**Shear modulus, mean nearest-neighbour distance and bulk modulus of crystals that contain mercury: calculated values**

This table contains 14 crystals that contain mercury. Their shear modulus, mean nearest-neighbour distance and bulk modulus were computed in LAMMPS with Stillinger-Weber.

| crystal | shear modulus (GPa) | mean nearest-neighbour distance (Å) | bulk modulus (GPa) |
|---|---|---|---|
| ZnHgS2 (P6_3mc) | 28.12 | 2.3876 | 86.8 |
| Zn2CdHgS4 (Pm) | 33.07 | 2.3865 | 83.0 |
| HgS (P6_3mc) | 24.23 | 2.5364 | 68.6 |
| Zn7HgSe8 (Pm) | 27.36 | 2.4597 | 65.1 |
| Zn6CdHgSe8 (Cm) | 27.33 | 2.4693 | 62.2 |
| Zn3Hg5Se7S (R3m) | 22.55 | 2.5244 | 59.3 |
| CdHgSeS (R3m) | 28.39 | 2.5520 | 57.4 |
| ZnHg3Te2SeS (Cm) | 18.11 | 2.5670 | 54.5 |
| CdHg2Se3 (Cm) | 22.53 | 2.6254 | 52.2 |
| Hg2TeS (R3m) | 16.15 | 2.6030 | 50.9 |
| Cd4Hg4Te3Se4S (R3m) | 20.98 | 2.6334 | 48.6 |
| Hg5Te3Se2 (I-4m2) | 15.75 | 2.7083 | 45.7 |
| Cd4Hg4Te6SeS (Pmm2) | 18.21 | 2.6841 | 45.0 |
| Cd3HgTe3Se (Cm) | 20.16 | 2.7166 | 44.9 |

Of all entries, ZnHgS2 has the highest bulk modulus, at 86.8 GPa, while Cd3HgTe3Se has the lowest, at 44.9 GPa. Crystals with a higher bulk modulus tend to have a smaller mean nearest-neighbour distance. This tendency is not followed by HgS and Zn6CdHgSe8. Although HgS has the higher bulk modulus (68.6 GPa, compared with 62.2 GPa for Zn6CdHgSe8), its mean nearest-neighbour distance of 2.5364 Å is larger than the 2.4693 Å of Zn6CdHgSe8. Averaged over the 10 crystals that contain selenium, the bulk modulus is 53.5 GPa, while the remaining crystals average 72.3 GPa.